Calculated band gap, ionisation energy and electron affinity for films with (10-10) faces

Calculations with WC, run in GPAW 26.7.0, gave the band gap, ionisation energy and electron affinity of 8 films with (10-10) faces, which are listed in the table. All structures used here had first been relaxed with PBEsol.

| crystal | crystal structure | film | band gap (eV) | ionisation energy (eV) | electron affinity (eV) |
|---|---|---|---|---|---|
| SiO2(10-10) | P3_221 | 11.4 Å | 2.6 | 7.408 | 4.774 |
| ScAuO2(10-10) | P6_3/mmc | 5.6 Å | 2.5 | 5.464 | 3.000 |
| ZnSe(10-10) | wurtzite | 13.8 Å | 1.6 | 5.676 | 4.064 |
| AlAs(10-10) | wurtzite | 10.4 Å | 1.5 | 5.372 | 3.882 |
| CdTe(10-10) | wurtzite | 11.9 Å | 1.3 | 5.300 | 4.019 |
| InSb(10-10) | wurtzite | 11.9 Å | 0.6 | 4.446 | 3.822 |
| BP(10-10) | wurtzite | 11.0 Å | 0.6 | 4.829 | 4.272 |
| InAs(10-10) | wurtzite | 14.9 Å | 0.4 | 4.849 | 4.454 |

The band gap and the ionisation energy mostly rose together: crystals with a larger band gap generally showed a higher ionisation energy. InSb(10-10) did not follow this tendency. Its band gap was larger than that of InAs(10-10) (0.6 eV against 0.4 eV), yet its ionisation energy was lower, at 4.446 eV against 4.849 eV.